**Computed mean nearest-neighbour distance, Young's modulus and bulk modulus of crystals that contain gallium**

This table covers 10 crystals that contain gallium. Their mean nearest-neighbour distance, Young's modulus and bulk modulus were obtained from calculations with PET-OMAD-S+D3(BJ) in UPET 0.3.1.

```
crystal    structure  mean nearest-neighbour distance (Å)  Young's modulus (GPa)  bulk modulus (GPa)
AlGaInN3        P3m1                                 1.94                  207.7                 170
GaBiSO6         P312                                 1.79                  190.7                 166
GaB5N6         P-62m                                 1.49                  171.3                 128
AlGa2BP4       P-42m                                 2.13                  131.4                 101
AlGa3P4        P-43m                                 2.34                  113.9                  85
GaAlAs2        P-4m2                                 2.43                   94.4                  71
YGaN2         Pmc2_1                                 2.01                   87.7                 138
GaInAs2         Pmm2                                 2.48                   76.9                  63
Zn3AlGaN4         Cc                                 1.87                   76.2                 101
GaAlSb2        P-4m2                                 2.62                   71.5                  55
```

Crystals with a larger mean nearest-neighbour distance generally have a lower bulk modulus. One departure from the trend concerns AlGaInN3 and GaB5N6. The mean nearest-neighbour distance is 1.94 Å for AlGaInN3 and 1.49 Å for GaB5N6, while the bulk modulus is 170 GPa and 128 GPa respectively, so the bulk modulus of AlGaInN3 is higher.